Calculations with HSE06 in VASP 6.6.1 provided the band gap, ionisation energy and electron affinity of the 7 films with (0001) faces that contain oxygen in the table. Structural relaxation was carried out beforehand with PBEsol.

```
crystal       crystal structure    film  band gap (eV)  ionisation energy (eV)  electron affinity (eV)
Al2O3(0001)                R-3c  10.8 Å           6.41                     7.9                    1.45
Sc2O3(0001)               P-3m1   5.5 Å           5.66                     8.1                    2.44
Gd2O3(0001)               P-3m1  17.5 Å           5.26                     7.0                    1.69
TiZnO3(0001)                R-3   9.2 Å           4.90                     7.6                    2.66
GeO2(0001)               P3_221   5.7 Å           3.52                     9.3                    5.79
In2O3(0001)                R-3c   7.2 Å           3.07                     7.8                    4.73
SnO2(0001)               P3_221   6.3 Å           2.94                     9.0                    6.07
```

Among the listed crystals, the band gap is largest for Al2O3(0001) (6.41 eV) and smallest for SnO2(0001) (2.94 eV). A larger band gap is mostly accompanied by a smaller electron affinity in this table. Sc2O3(0001) and Gd2O3(0001) do not follow this trend. Sc2O3(0001) has the larger band gap (5.66 eV against 5.26 eV), but its electron affinity is larger (2.44 eV against 1.69 eV).